Volume per atom, band gap and density of crystals of space group P6_3mc that contain selenium

Calculations with r2SCAN in VASP 6.6.1 were performed for 12 crystals of space group P6_3mc that contain selenium, and the resulting volume per atom, band gap and density are collected in the table below. The mean atomic mass is included for reference. It is obtained from the formula, not from the calculations.

| crystal | mean atomic mass (u) | volume per atom (Å³) | band gap (eV) | density (g/cm³) |
|---|---|---|---|---|
| Na6ZnSe3S | 42.9 | 23.45 | 2.5 | 3.04 |
| MgSe | 51.6 | 26.19 | 3.3 | 3.27 |
| Zn3SeS2 | 56.5 | 20.60 | 2.2 | 4.56 |
| Zn2SeS | 60.4 | 21.12 | 2.1 | 4.75 |
| MgZnSe2 | 61.9 | 24.44 | 2.2 | 4.21 |
| Zn3TeSe2 | 80.3 | 24.66 | 1.1 | 5.41 |
| MgCd2Se3 | 81.0 | 28.01 | 1.6 | 4.80 |
| Cd3TeSe2 | 103.8 | 30.97 | 0.6 | 5.56 |
| ZnHgSe2 | 106.0 | 26.04 | 0.2 | 6.76 |
| CdPbSeS | 107.7 | 28.85 | 1.4 | 6.20 |
| Cd2TeSe | 107.8 | 32.02 | 0.6 | 5.59 |
| Hg3TeSe2 | 147.9 | 31.67 | 0.0 | 7.75 |

Crystals with a larger volume per atom mostly have a higher mean atomic mass as well. This does not hold for MgSe and MgZnSe2. The volume per atom of MgSe is larger (26.19 Å³ against 24.44 Å³), but its mean atomic mass is lower (51.6 u against 61.9 u). The largest volume per atom in the table is found for Cd2TeSe (32.02 Å³), the smallest for Zn3SeS2 (20.60 Å³). The volume per atom is nearly the same for MgSe and ZnHgSe2, at 26.19 Å³ and 26.04 Å³. Their mean atomic mass, however, is 51.6 u and 106.0 u. The mean volume per atom is 23.39 Å³ among the 6 crystals that contain zinc and 29.62 Å³ among those that do not.